Here are 13 crystals of space group F-43m that contain oxygen, with their band gaps as calculated with r2SCAN using GPAW 26.7.0. The structures themselves come from an earlier relaxation with PBE. Mean atomic mass comes straight from the formula rather than from the calculations.

| crystal | mean atomic mass (u) | band gap (eV) |
|---|---|---|
| CaMgRh4O8 | 43 | 1.45 |
| MgIn4CdO8 | 52 | 1.84 |
| Mg4SnPbO8 | 39 | 1.44 |
| CdCo4HgO8 | 48 | 1.41 |
| BaSrHfTiO6 | 55 | 2.87 |
| BaZrSnPbO6 | 65 | 3.56 |
| ZnSO4 | 27 | 5.01 |
| KNaNbSbO6 | 37 | 2.84 |
| BaSrZrTiO6 | 46 | 2.80 |
| BaCaYTaO6 | 54 | 3.89 |
| ZrSiO4 | 31 | 5.44 |
| TlClO4 | 51 | 5.09 |
| BaHfMoO6 | 56 | 1.65 |

Set side by side, the mean atomic masses and band gaps in the table do not follow each other in any obvious way. Looking at band gap alone, ZrSiO4 leads with 5.44 eV, and CdCo4HgO8 trails with 1.41 eV.